The table lists the surface energy and mean nearest-neighbour distance of 18 films with (110) faces, calculated with EAM in LAMMPS 22 Jul 2025.

```
crystal,crystal structure,film,surface energy (J/m²),mean nearest-neighbour distance (Å)
NiCu(110),P4/mmm,3.5 Å,2.777,2.5149
Co(110),fcc,20.0 Å,2.604,2.4764
WMo2(110),I4/mmm,6.6 Å,2.325,2.7052
W(110),bcc,9.0 Å,2.305,2.6747
WMo3(110),P4/mmm,9.0 Å,2.280,2.7065
FeNi2Pt(110),Pmmm,8.4 Å,2.192,2.4755
PdPt2(110),I4/mmm,9.8 Å,2.093,2.6948
Ni5Pt(110),Pmmm,4.2 Å,2.082,2.5006
FeCo4(110),I4/mmm,7.1 Å,1.997,2.4890
PdPt(110),P4/mmm,5.8 Å,1.992,2.6718
Ta(110),bcc,14.1 Å,1.966,2.8096
CoNi2Cu(110),P4mm,5.3 Å,1.828,2.4848
Fe3Ni2(110),C2/m,3.7 Å,1.808,2.4087
Fe2CoNi(110),P4/mmm,5.4 Å,1.761,2.4912
Co2NiPd(110),Pmmm,6.2 Å,1.711,2.5136
CoNiPd2(110),Pmm2,6.4 Å,1.591,2.5457
Co2Ag(110),I4/mmm,9.4 Å,1.461,2.5083
Al(110),fcc,7.1 Å,1.038,2.8085
```

Sorting by surface energy gives no clear order in the mean nearest-neighbour distance. The largest mean nearest-neighbour distance belongs to Ta(110), at 2.8096 Å. The smallest belongs to Fe3Ni2(110), at 2.4087 Å.